### Work function, surface energy and density of states near the Fermi level of films with (100) faces from calculation

We calculated the work function, surface energy and density of states near the Fermi level of 17 films with (100) faces with PBE, using GPAW 26.7.0, and collect the results in the table below.

```
crystal          crystal structure    film  work function (eV)  surface energy (J/m²)  DOS within 0.2 eV of the Fermi level (states/eV per atom)
CsO2(100)                   I4/mmm   4.5 Å                 3.5                    0.2                                                      2.089
HgPtPb4(100)                  I422  11.3 Å                 3.9                    0.3                                                      0.551
VO2(100)                    rutile   6.9 Å                 5.8                    0.5                                                      0.413
PdPtSi2(100)                Pmn2_1   3.6 Å                 4.9                    1.1                                                      0.652
Ni2RuSi6(100)               I4/mmm   3.9 Å                 4.5                    1.3                                                      0.471
PdPt5Si3(100)                   C2  12.3 Å                 5.1                    1.3                                                      0.353
AlNi2As(100)                Pmn2_1   7.0 Å                 4.6                    1.4                                                      0.519
V2Ga5(100)                  P4/mbm  13.5 Å                 4.3                    1.5                                                      0.688
Al5Co2(100)                   C2/m   8.4 Å                 4.4                    1.6                                                      0.424
ZrTiSi3Ge(100)                  C2   6.6 Å                 4.1                    1.6                                                      0.594
FeCoPd(100)                   I4mm   5.6 Å                 4.6                    1.6                                                      0.825
HfNi2Si2(100)               I4/mmm   5.6 Å                 4.6                    2.2                                                      0.780
VPt4Mo(100)                   C2/m  12.6 Å                 5.3                    2.3                                                      1.063
FeNi(100)                   P4/nmm   7.5 Å                 4.2                    2.4                                                      1.103
TiCoSi(100)                   Pnma   6.1 Å                 4.6                    2.6                                                      0.933
PdIr4(100)                    C2/m   4.0 Å                 5.2                    2.6                                                      1.849
Ti3Ta2NbC6(100)               C2/m   4.7 Å                 4.0                    3.6                                                      0.486
```

We find no evident connection between the work function and the density of states near the Fermi level for this set of crystals. The 3 crystals that contain vanadium have a mean work function of 5.1 eV, compared with 4.4 eV for the remaining crystals.